The table lists the change in volume per atom, distance to the site's neighbours, substitution energy and maximum gap near the Fermi level of 13 indium-doped crystals, calculated with PBE in the unnamed code.

```
crystal     crystal structure                      defect  change in volume (%)  mean distance to neighbours (Å)  substitution energy (eV)  max. gap near the Fermi level (eV)
ZnHg2Te3                   C2  In-doped, cell of 24 atoms                 -0.67                             2.94                       0.2                                 0.2
HfTiNi2Sn2             Pmn2_1  In-doped, cell of 24 atoms                  0.32                             2.87                       1.1                                 0.4
ZrPdSn           half-Heusler  In-doped, cell of 24 atoms                  0.26                             2.79                       1.0                                 0.5
CaHgGeSe3                 P-6  In-doped, cell of 36 atoms                 -0.72                             2.53                      -0.4                                 0.6
MgMnTe2                 P-4m2  In-doped, cell of 32 atoms                  0.96                             2.97                       1.5                                 1.1
AlGa3P4                  Amm2  In-doped, cell of 32 atoms                  1.50                             2.53                       0.5                                 1.5
SiGe3O8                  P2/m  In-doped, cell of 48 atoms                  3.66                             2.10                       5.2                                 1.6
SiC                    P6_3mc  In-doped, cell of 32 atoms                  3.18                             2.13                       4.4                                 1.7
Mg3Zn2O5                 R-3m  In-doped, cell of 40 atoms                  3.65                             2.21                       4.7                                 1.8
TiSiO4                     P2  In-doped, cell of 36 atoms                  4.13                             2.03                       7.4                                 3.6
Na3ScCl6               P2_1/c  In-doped, cell of 40 atoms                  0.57                             2.56                       4.1                                 3.8
Si2GeO6                    C2  In-doped, cell of 36 atoms                  4.03                             2.03                       7.0                                 3.9
Y2Si2O7                  C2/m  In-doped, cell of 44 atoms                 -0.93                             2.21                       5.6                                 4.1
```

The largest maximum gap near the Fermi level in the set belonged to In-doped Y2Si2O7, at 4.1 eV, while In-doped ZnHg2Te3 had the smallest maximum gap near the Fermi level, at 0.2 eV. A tendency was seen for the substitution energy to be higher in crystals with a larger maximum gap near the Fermi level.

For In-doped Na3ScCl6 and In-doped SiGe3O8, the relation was reversed: In-doped Na3ScCl6 had the larger maximum gap near the Fermi level (3.8 eV, compared with 1.6 eV), yet its substitution energy (4.1 eV) was lower than that of In-doped SiGe3O8 (5.2 eV). For the 5 crystals that contain oxygen, the maximum gap near the Fermi level averaged 3.0 eV. The other crystals averaged 1.2 eV.

All defects were neutral, and their energies refer to atoms exchanged with the pure elements.